A comparison of surface energy and band gap across films that contain scandium

This table summarizes calculated values of surface energy and band gap for 11 films that contain scandium. Each value comes from PBE, as implemented in VASP.

```
crystal         crystal structure    film  surface energy (J/m²)  band gap (eV)
ScPO4(110)               I4_1/amd   9.4 Å                    0.8            4.1
YScO3(100)                   Pnma   5.7 Å                    1.2            3.1
ScAlN2(11-20)                 R3m   8.2 Å                    1.4            1.8
YSc2Al2N5(100)               C2/m  13.8 Å                    2.6            0.5
ScZn2(001)               I4_1/amd  11.8 Å                    0.9            0.0
ScVSi2(100)                Pmn2_1   7.2 Å                    1.7            0.0
ScSb(001)               rock salt  11.8 Å                    0.5            0.0
ScVGe2(100)                Pmn2_1   3.7 Å                    1.3            0.0
Sc2VN3(10-10)               P-3m1   8.0 Å                    2.3            0.0
ScB2N3(100)                  C2/m   5.3 Å                    0.2            0.0
Sc2Al(11-20)             P6_3/mmc   9.8 Å                    1.3            0.0
```

In terms of surface energy, the table spans from ScB2N3(100), at 0.2 J/m², up to YSc2Al2N5(100), at 2.6 J/m². The surface energy does not follow the band gap in any recognizable way across these crystals. If we separate the 3 crystals that contain vanadium from the rest, their mean surface energy is 1.8 J/m², against 1.1 J/m² for the others.